### Calculated change in volume per atom, substitution energy and distance to the site's neighbours for point defects in crystals that contain phosphorus

We ran PET-OMAD-S calculations in UPET 0.3.1 for 10 point defects in crystals that contain phosphorus. The table shows the resulting change in volume per atom, substitution energy and distance to the site's neighbours.

| crystal | crystal structure | defect | change in volume (%) | substitution energy (eV) | mean distance to neighbours (Å) |
|---|---|---|---|---|---|
| MgSnAsP | I2_12_12_1 | Bi-doped, cell of 32 atoms | 1.1 | 1.15 | 2.6972 |
| Cd2PCl | R3m | Se-doped, +2.4% biaxial strain in the (0001) plane, cell of 28 atoms | 1.5 | 0.21 | 2.6670 |
| CdP2 | Pna2_1 | Al-doped, cell of 24 atoms | -1.6 | -0.09 | 2.4369 |
| WP2 | C2/m | As-doped, cell of 36 atoms | 0.6 | 0.61 | 2.6740 |
| AlIn4Sb2P3 | R3m | Te-doped, cell of 30 atoms | 0.4 | -0.40 | 2.7758 |
| BaCuSi2P3 | P2_1/m | Pb-doped, cell of 28 atoms | 3.5 | 1.72 | 2.6476 |
| AlP | zinc blende | Zn-doped, cell of 32 atoms | -0.1 | 1.26 | 2.3531 |
| In5As3P2 | R3m | C-doped, cell of 30 atoms | -2.8 | 3.15 | 2.2391 |
| Al3Ga2InP6 | Pm | Ge-doped, cell of 24 atoms | 0.1 | 0.88 | 2.3654 |
| Zn3P2 | Ia-3 | S-doped, cell of 40 atoms | 0.4 | -0.78 | 2.5357 |

On the whole, the change in volume per atom is larger in crystals whose distance to the site's neighbours is larger. Te-doped AlIn4Sb2P3 breaks the pattern when set beside Pb-doped BaCuSi2P3. Its distance to the site's neighbours is larger (2.7758 Å against 2.6476 Å). Its change in volume per atom, however, is smaller (0.4 % against 3.5 %). The largest change in volume per atom in the table belongs to Pb-doped BaCuSi2P3, at 3.5 %. The smallest belongs to C-doped In5As3P2, at -2.8 %.

Defect energies are given for atoms exchanged with the pure elements. The defects themselves are neutral.